# Calculated band gap, effective electron mass and volume per atom for crystals that contain bismuth

The table lists band gap, effective electron mass and volume per atom for 6 crystals that contain bismuth, calculated at the r2SCAN+D3(BJ) level with VASP 6.6.1. The mean atomic mass is not a calculated result but follows from the formula.

| crystal | band gap (eV) | electron mass (mₑ) | volume per atom (Å³) | mean atomic mass (u) |
|---|---|---|---|---|
| Bi2Sb2Te5Se (R3m) | 0.47 | 0.163 | 32.726 | 137.85 |
| Bi3SbTe2Se2S2 (Cm) | 0.32 | 0.273 | 29.691 | 122.60 |
| BiSb3Te2Se4 (Pm) | 0.59 | 0.134 | 29.459 | 114.53 |
| BiBr3 (C2/m) | 3.08 | 0.667 | 35.690 | 112.17 |
| CuBiTeCl2 (Cmcm) | 1.35 | 0.378 | 25.195 | 94.21 |
| InBi3S6 (R3m) | 1.19 | 0.236 | 25.105 | 93.41 |

BiBr3 has the largest band gap in the table (3.08 eV), and Bi3SbTe2Se2S2 has the smallest band gap (0.32 eV). A higher mean atomic mass generally goes with a smaller band gap across these crystals. BiBr3 and InBi3S6 go against this tendency: BiBr3 has the higher mean atomic mass (112.17 u against 93.41 u), yet its band gap is larger (3.08 eV against 1.19 eV).